# Computed maximum atomic spin moment and density of states near the Fermi level for crystals that contain titanium

This table holds maximum atomic spin moment and density of states near the Fermi level for 12 crystals that contain titanium. The calculations used PBEsol as implemented in Quantum ESPRESSO. The relaxed structures come from PBE.

| crystal | max. spin moment of an atom (μB) | DOS within 0.2 eV of the Fermi level (states/eV per atom) |
|---|---|---|
| LaTiAl2O6 (P4/mmm) | 0.94 | 0.2 |
| TiCoCu2 (Pmmm) | 0.72 | 0.7 |
| Ti3Al3Ru2 (Pmm2) | 0.01 | 0.8 |
| Ti2AlCu (P4/mmm) | 0.00 | 1.2 |
| BaTi3O6 (P4/mmm) | 1.02 | 0.5 |
| La2TiFeO6 (P4/mmm) | 2.71 | 0.3 |
| TiS (zinc blende) | 0.45 | 1.4 |
| TiCo (CsCl type) | 0.00 | 1.5 |
| ZrTiNbO6 (P3m1) | 0.41 | 0.5 |
| TiTaO4 (I-4m2) | 0.51 | 0.7 |
| CsTiSeO (Pmm2) | 0.54 | 0.5 |
| TiNbO4 (P-4m2) | 0.36 | 0.7 |

The mean maximum atomic spin moment is 0.93 μB for the 7 crystals that contain oxygen and 0.24 μB for the rest. The maximum atomic spin moment and the density of states near the Fermi level mostly run against each other: a larger maximum atomic spin moment usually means a lower density of states near the Fermi level. The trend fails for TiCoCu2 and ZrTiNbO6. TiCoCu2 has the larger maximum atomic spin moment of the two, 0.72 μB against 0.41 μB. Still, its density of states near the Fermi level is higher, at 0.7 states/eV per atom against 0.5 states/eV per atom.